**Data brief: minimum direct gap, ionisation energy and electron affinity of films that contain silicon**

Using GPAW 26.7.0, revPBE calculations were carried out for 12 films that contain silicon. The table holds their calculated minimum direct gap, ionisation energy and electron affinity. Before these calculations, the structures were relaxed with PBE.

| crystal | crystal structure | film | minimum direct gap (eV) | ionisation energy (eV) | electron affinity (eV) |
|---|---|---|---|---|---|
| Si2GeSn3(010) | Imm2 | 6.5 Å, H-capped | 0.46 | 4.184 | 3.727 |
| MgSiO3(001) | C2/c | 5.0 Å | 3.19 | 5.564 | 2.388 |
| SiGeO4(100) | P-42_1m | 8.7 Å | 2.84 | 8.220 | 5.378 |
| TiSiC2(11-20) | P3m1 | 8.0 Å | 0.88 | 4.266 | 3.468 |
| Si3N4(0001) | P6_3/m | 5.9 Å | 2.27 | 5.814 | 3.542 |
| TiSiO4(010) | Cmmm | 12.7 Å | 1.19 | 7.495 | 6.301 |
| TiPtSi(110) | half-Heusler | 10.4 Å | 0.16 | 4.059 | 3.899 |
| Si3GeSn2C4(11-20) | P3m1 | 3.4 Å | 0.88 | 4.475 | 3.604 |
| SiGeSn2(110) | C2/m | 6.1 Å, H-capped | 1.81 | 4.965 | 3.279 |
| MgSiN2(100) | Pna2_1 | 13.3 Å | 2.34 | 4.648 | 2.388 |
| SiO2(110) | C222_1 | 13.2 Å | 1.69 | 5.997 | 4.311 |
| Si4GeSn(100) | Imm2 | 8.1 Å, H-capped | 0.98 | 4.430 | 3.455 |

SiGeO4(100) had the highest ionisation energy, at 8.220 eV, and TiPtSi(110) the lowest, at 4.059 eV. Where the minimum direct gap was larger, the ionisation energy was usually higher too. MgSiN2(100) (minimum direct gap 2.34 eV, ionisation energy 4.648 eV) and TiSiO4(010) (minimum direct gap 1.19 eV, ionisation energy 7.495 eV) did not fit: the crystal with the larger minimum direct gap had the lower ionisation energy.